# Lattice parameter c and lattice parameter b results for crystals of space group P1 that contain sulfur

The following lattice parameter c and lattice parameter b values were obtained from tblite calculations with GFN1-xTB. The set comprised 6 crystals of space group P1 that contain sulfur. The mean atomic mass listed was obtained from the formula of each crystal.

\begin{tabular}{lrrr}
\hline
crystal & mean atomic mass (u) & c (Å) & b (Å) \\
\hline
NbWMoS6 & 63 & 5.8815 & 5.5816 \\
Pt8SeS7 & 117 & 6.7942 & 6.5417 \\
Zr4Se5S3 & 71 & 6.5517 & 6.4440 \\
Zr3HfS8 & 59 & 6.5357 & 6.2786 \\
W4Se3S5 & 94 & 6.8821 & 6.4496 \\
TaW2MoS8 & 75 & 6.7499 & 6.4031 \\
\hline
\end{tabular}

As a rule, where the lattice parameter b was larger, the lattice parameter c was larger too. The trend did not hold for Pt8SeS7 compared with W4Se3S5. Although Pt8SeS7 had the larger lattice parameter b (6.5417 Å versus 6.4496 Å), its lattice parameter c (6.7942 Å) was smaller than that of W4Se3S5 (6.8821 Å).

Pt8SeS7 came out with the largest lattice parameter b, 6.5417 Å. At the other end, NbWMoS6 gave 5.5816 Å. Averaged over the 3 crystals that contain selenium, the lattice parameter b was 6.4784 Å. For the rest it was 6.0878 Å.